The table below lists the band gap and mean nearest-neighbour distance of 15 crystals that contain magnesium, all calculated with PBEsol in CP2K.

| crystal | band gap (eV) | mean nearest-neighbour distance (Å) |
|---|---|---|
| Mg2SeS (P4/mmm) | 1.9 | 2.69 |
| MgV2O6 (C2/m) | 2.6 | 1.75 |
| LiMg2In2Pd3 (P-4m2) | 0.0 | 2.77 |
| MgTaNbO6 (P4_2nm) | 2.4 | 1.99 |
| MgCrO4 (I4_1/amd) | 2.1 | 1.73 |
| SrMgO2 (P4/mmm) | 1.8 | 2.40 |
| Mg3PbB (Pm-3m) | 0.0 | 2.55 |
| LiMgAuPd (F-43m) | 0.0 | 2.73 |
| MgSc2C2 (P-3m1) | 0.0 | 2.35 |
| MgAl2Ga2CdO8 (Imm2) | 2.6 | 1.97 |
| MgAl3GaCdO8 (R3m) | 2.9 | 1.96 |
| MgZnO2 (P-4m2) | 1.7 | 1.99 |
| MgAuSn (half-Heusler) | 0.0 | 2.81 |
| Mg2ZnN2 (I4/mmm) | 0.3 | 1.98 |
| MgHgTe2 (P4/mmm) | 0.0 | 3.00 |

If we separate the 7 crystals that contain oxygen from the rest, their mean band gap is 2.3 eV, against 0.3 eV for the others. Crystals with a larger band gap tend to have a smaller mean nearest-neighbour distance.

Among the departures from this tendency is Mg2SeS. Its band gap of 1.9 eV exceeds the 0.0 eV of MgSc2C2, whereas its mean nearest-neighbour distance (2.69 Å) is larger than the 2.35 Å found for MgSc2C2. The comparison of MgAl2Ga2CdO8 with MgCrO4 gives a further case of this kind. With a band gap of 2.6 eV, MgAl2Ga2CdO8 lies above MgCrO4 at 2.1 eV, and still its mean nearest-neighbour distance (1.97 Å) is larger than that of MgCrO4 (1.73 Å).